Below are 13 films with (0001) faces. The work function and density of states near the Fermi level in the table come from PBEsol calculations run in CP2K 2026.2. These runs start from structures that had already been relaxed with PBE.

```
crystal       crystal structure                     film  work function (eV)  DOS within 0.2 eV of the Fermi level (states/eV per atom)
PdPtRh(0001)                  –  14 Å, Pt at the surface                5.85                                                        2.0
Ir2Ru(0001)           CdI2 type                   13.4 Å                5.61                                                        1.1
Pd2Rh(0001)                   –  14 Å, Pd at the surface                5.17                                                        2.1
Ni(0001)                    hcp                    4.1 Å                5.10                                                        1.9
CuWSi(0001)                   –   9 Å, Cu at the surface                5.01                                                        0.7
TaCo3(0001)                R-3m                   16.7 Å                4.88                                                        1.3
NbCo3(0001)            P6_3/mmc                    4.1 Å                4.75                                                        2.0
TaSi2(0001)              P6_422                   11.0 Å                4.51                                                        0.7
VSi2(0001)               P6_422                    8.5 Å                4.39                                                        1.0
Zr(0001)                    hcp                    5.2 Å                4.32                                                        1.7
WSiAs(0001)                   –   9 Å, As at the surface                4.28                                                        0.6
Al3Pt2(0001)              P-3m1                   10.5 Å                4.20                                                        0.2
WSiSn(0001)                   –   9 Å, Sn at the surface                3.82                                                        0.7
```

Of all entries, PdPtRh(0001) has the largest work function (5.85 eV), while the work function of WSiSn(0001) is smallest (3.82 eV). There is a tendency for the work function to be larger where the density of states near the Fermi level is higher. Zr(0001) and CuWSi(0001) go against this: the density of states near the Fermi level of Zr(0001) is higher (1.7 states/eV per atom against 0.7 states/eV per atom), yet its work function is smaller (4.32 eV against 5.01 eV). Averaged over the 5 entries that contain silicon, the work function is 4.40 eV. The remaining crystals average 4.99 eV.